For 7 films that contain cadmium, the table gives the ionisation energy, band gap and electron affinity as calculated with LDA. The calculations were run in SIESTA. The relaxation of the structures was done separately, with PBE, before these calculations.

```
crystal          crystal structure    film  ionisation energy (eV)  band gap (eV)  electron affinity (eV)
MgCdTe2(11-20)                P3m1   4.6 Å                    5.93            2.7                   3.233
Y4CdAs4S(11-20)                R3m   6.8 Å                    4.13            0.7                   3.422
Zn4CdS5(100)                 I-4m2   3.9 Å                    6.21            2.6                   3.558
Zn4CdSe5(100)                I-4m2   6.2 Å                    5.75            1.8                   3.981
MgCd3HgTe5(100)               Imm2   9.4 Å                    5.44            1.3                   4.135
CdAs(001)                     Pbca  12.3 Å                    4.68            0.4                   4.314
CdSiO3(100)                   C2/m  20.2 Å                    7.40            1.9                   5.476
```

Of all the crystals here, MgCdTe2(11-20) has the largest band gap (2.7 eV), while CdAs(001) has the smallest (0.4 eV). Looking down the columns, the crystals with the larger band gap usually also have the higher ionisation energy. MgCdTe2(11-20) and CdSiO3(100) go against this. The band gap of MgCdTe2(11-20) is larger (2.7 eV against 1.9 eV), but its ionisation energy is lower than that of CdSiO3(100) (5.93 eV against 7.40 eV).